## Formation energy and mean nearest-neighbour distance in a set of crystals of space group Cm

Listed here are 11 crystals of space group Cm with their formation energy and mean nearest-neighbour distance, calculated at the PET-MAD-S 1.6+D3(BJ) level using UPET. The mean atomic mass in the table is not a result of the calculations but follows from the chemical formula.

\begin{tabular}{lrrr}
\hline
crystal & mean atomic mass (u) & formation energy (eV/atom) & mean nearest-neighbour distance (Å) \\
\hline
AlB7N8 & 13 & -1.258 & 1.458 \\
WMo2S6 & 63 & -1.053 & 2.402 \\
W2MoSeS5 & 78 & -0.974 & 2.416 \\
Mo3Se2S4 & 64 & -0.960 & 2.430 \\
ICl3F12 & 29 & -0.911 & 1.793 \\
WMoTeS3 & 84 & -0.817 & 2.450 \\
Ca2Mg4Bi3As & 88 & -0.797 & 2.861 \\
ScGaIn2N4 & 50 & -0.704 & 2.031 \\
MgZnCd4Te6 & 109 & -0.630 & 2.747 \\
Al2In2AsN3 & 50 & -0.573 & 2.023 \\
GaInTeSe & 98 & -0.531 & 2.610 \\
\hline
\end{tabular}

A higher mean atomic mass usually goes together with a larger mean nearest-neighbour distance in this table. The tendency does not hold for W2MoSeS5 and Mo3Se2S4. The mean atomic mass is 78 u for W2MoSeS5 and 64 u for Mo3Se2S4, so it is higher for W2MoSeS5, whereas the mean nearest-neighbour distance of W2MoSeS5 (2.416 Å) is smaller than that of Mo3Se2S4 (2.430 Å). Among these crystals, the mean nearest-neighbour distance reaches its maximum of 2.861 Å for Ca2Mg4Bi3As and its minimum of 1.458 Å for AlB7N8.